Here we collect the Poisson's ratio and elastic constant C11 of 18 crystals of space group P-6m2. Every value was calculated with SevenNet-0, using SevenNet 0.13.0.

| crystal | Poisson's ratio | C11 (GPa) |
|---|---|---|
| Na6BiSb | 0.34 | 25.73 |
| AlGaIn2Se6 | 0.45 | 63.13 |
| AlGaIn2S6 | 0.37 | 92.54 |
| Ti4TeSe3 | 0.28 | 111.76 |
| Mg2ZnCuO4 | 0.38 | 153.62 |
| Cu7Ir | 0.40 | 185.98 |
| Cu5Pt3 | 0.42 | 211.60 |
| Y2ScAlO6 | 0.32 | 230.75 |
| Sc2AlInO6 | 0.33 | 263.10 |
| NbNi6Mo | 0.38 | 296.62 |
| NiCuPt2 | 0.39 | 335.99 |
| Ir3Ru7 | 0.43 | 346.52 |
| NiCuIr2 | 0.38 | 374.25 |
| NbIr6Mo | 0.39 | 407.43 |
| TiV2CN2 | 0.42 | 420.57 |
| TiW2CN2 | 0.40 | 444.73 |
| Ta3W2N5 | 0.34 | 467.77 |
| TaWCN | 0.37 | 486.00 |

The Poisson's ratio does not follow the elastic constant C11 in any obvious way across this set of crystals. Of all the crystals in the table, AlGaIn2Se6 has the highest Poisson's ratio at 0.45, while Ti4TeSe3 has the lowest Poisson's ratio at 0.28. On average, the Poisson's ratio is 0.34 for the 3 crystals that contain oxygen and 0.38 for the rest.